Using SIESTA with BLYP, we calculated the minimum direct gap and effective electron mass for 6 crystals that contain strontium. The table shows what came out. The crystal structures had been relaxed with PBEsol before these calculations. We list the mean atomic mass for reference. It is worked out from the formula, not from the calculations.

```
crystal             minimum direct gap (eV)  mean atomic mass (u)  electron mass (mₑ)
SrCaHf2O6 (I-42m)                       4.3                    58                0.83
SrCa3Nb2O9 (P-3m1)                      3.1                    36                0.79
SrZr2PbO6 (Amm2)                        3.3                    57                0.72
BaSrTi2O6 (Fm-3m)                       1.9                    42                0.57
BaSr2Ti3O9 (Cmmm)                       2.1                    40                0.57
SrNb2Pb3O9 (P-3m1)                      2.6                    69                0.51
```

The effective electron mass and the minimum direct gap mostly rise together here. BaSrTi2O6 and SrNb2Pb3O9 go against this. Although BaSrTi2O6 has the larger effective electron mass of the two, 0.57 mₑ against 0.51 mₑ, its minimum direct gap is smaller, 1.9 eV against 2.6 eV. The largest minimum direct gap belongs to SrCaHf2O6 (4.3 eV). The smallest minimum direct gap belongs to BaSrTi2O6 (1.9 eV).